Computed density and volume per atom for a set of crystals that contain selenium

The density and volume per atom in this table belong to 11 crystals that contain selenium and result from calculations with r2SCAN+rVV10 in VASP 6.6.1. The column with the mean atomic mass follows from the formula and does not depend on the calculations.

| crystal | structure | density (g/cm³) | volume per atom (Å³) | mean atomic mass (u) |
|---|---|---|---|---|
| In8Te6SeS | Cmm2 | 6.009 | 31.01 | 112.20 |
| SnSb2Te2Se2 | R3m | 6.140 | 29.96 | 110.77 |
| Cd5TeSe4 | I-4m2 | 5.610 | 29.76 | 100.55 |
| InSe | P-6m2 | 5.447 | 29.54 | 96.90 |
| Ge2BiSbSe5 | R3m | 6.162 | 26.08 | 96.76 |
| HfWTe2Se2 | P3m1 | 8.427 | 25.47 | 129.25 |
| ScAsTeSe2 | R3m | 5.385 | 25.00 | 81.08 |
| Ge6Te2Se3S | C2/m | 5.773 | 23.01 | 80.00 |
| ZrHfSe4 | R-3m | 7.390 | 21.93 | 97.60 |
| TiNbW2Se8 | Pmm2 | 7.344 | 21.49 | 95.02 |
| Li4SeS3 | P3m1 | 2.495 | 16.88 | 25.36 |

You can see a tendency for the mean atomic mass to be higher where the volume per atom is larger. Compare Cd5TeSe4 and HfWTe2Se2: the volume per atom is 29.76 Å³ for Cd5TeSe4 and 25.47 Å³ for HfWTe2Se2, while the mean atomic mass is 100.55 u and 129.25 u. So Cd5TeSe4 has the larger volume per atom but a lower mean atomic mass. The volume per atom is largest for In8Te6SeS, at 31.01 Å³, and smallest for Li4SeS3, at 16.88 Å³.

Whether all of these crystals can be made is a question these calculations do not answer. Some exist only on paper.